**Crystals that contain potassium: mean nearest-neighbour distance and band gap**

This entry covers 10 crystals that contain potassium. Their mean nearest-neighbour distance and band gap come from PBE calculations run in GPAW. Keep in mind that the mean atomic mass comes straight from the formula, not from the calculations. Keep in mind that PBE usually underestimates band gaps compared with measurement.

| crystal | structure | mean atomic mass (u) | mean nearest-neighbour distance (Å) | band gap (eV) |
|---|---|---|---|---|
| RbKMg2F6 | Fm-3m | 28.72 | 2.215 | 6.9 |
| KAlAgF5 | Pmmm | 33.62 | 2.064 | 3.1 |
| K2NaCl3 | I4/mmm | 34.59 | 2.968 | 4.9 |
| RbK2Cr2AgO8 | P-3m1 | 35.97 | 1.956 | 2.3 |
| KLiTe2H2 | Pm | 50.54 | 2.026 | 2.3 |
| KBr | CsCl type | 59.50 | 3.495 | 3.9 |
| KLaIrO4 | I4mm | 62.03 | 2.127 | 0.0 |
| KCrSe2 | R-3m | 62.26 | 2.756 | 0.9 |
| KLaAl2Ge2 | Pmm2 | 62.87 | 2.782 | 0.0 |
| KNaAu2 | P4/mmm | 114.01 | 3.167 | 0.0 |

As a rule, the band gap goes down as the mean atomic mass goes up, though not in every case. KBr does not fit this tendency. Its mean atomic mass is higher than that of RbK2Cr2AgO8 (59.50 u against 35.97 u), yet its band gap is larger (3.9 eV against 2.3 eV).